# Calculated distance to the site's neighbours and change in volume per atom for point defects in crystals that contain oxygen

This table gives computed distance to the site's neighbours and change in volume per atom for 14 point defects in crystals that contain oxygen. The calculations used PBE as implemented in VASP.

| crystal | crystal structure | defect | mean distance to neighbours (Å) | change in volume (%) |
|---|---|---|---|---|
| Mg5ZnO6 | P2/m | P-doped, cell of 24 atoms | 2.365 | 9.2 |
| Mg3SeO2 | P-3m1 | P-doped, cell of 24 atoms | 2.432 | 7.7 |
| NiO | R-3m | Sb-doped, cell of 28 atoms | 2.270 | 5.2 |
| LiNbO3 | R3c | 25% Cd | 2.397 | 5.0 |
| Li2NbAsO6 | R3 | Sn-doped, cell of 40 atoms | 2.096 | 3.2 |
| In2O3 | R-3c | Ce-doped, cell of 30 atoms | 2.333 | 2.6 |
| ZrO2 | Ccce | 25% N, −3.6% biaxial strain in the (110) plane | 2.436 | 2.6 |
| ScFeBi2O6 | R3 | Cd-doped, cell of 40 atoms | 2.306 | 1.7 |
| ZnCr2O4 | I4_1/amd | F-doped, cell of 28 atoms | 2.172 | 1.7 |
| Ag2PbO2 | C2/c | 12.5% N | 2.203 | 0.3 |
| Mg2Zn3O5 | R3m | N-doped, cell of 30 atoms | 1.984 | 0.1 |
| Na5ReO6 | C2/m | 6.67% Mg | 2.170 | -2.3 |
| ZnSnO3 | C2/m | 25% Ga | 2.046 | -2.4 |
| SiO2 | P6_322 | B-doped, cell of 36 atoms | 1.460 | -3.6 |

At 9.2 %, P-doped Mg5ZnO6 shows the largest change in volume per atom of the set. B-doped SiO2 shows the smallest, with -3.6 %. We observe a positive trend between the distance to the site's neighbours and the change in volume per atom. Exceptions may occur. ZrO2 with 25% N and Sb-doped NiO run against this trend. ZrO2 with 25% N has the larger distance to the site's neighbours (2.436 Å against 2.270 Å). Yet its change in volume per atom is smaller (2.6 % against 5.2 %). Averaged over the 3 crystals that contain magnesium, the change in volume per atom is 5.7 %. The other crystals give a mean of 1.3 %. A similar distance to the site's neighbours does not imply a similar change in volume per atom here. P-doped Mg5ZnO6 and Ce-doped In2O3 have distances to the site's neighbours of 2.365 Å and 2.333 Å but changes in volume per atom of 9.2 % and 2.6 %.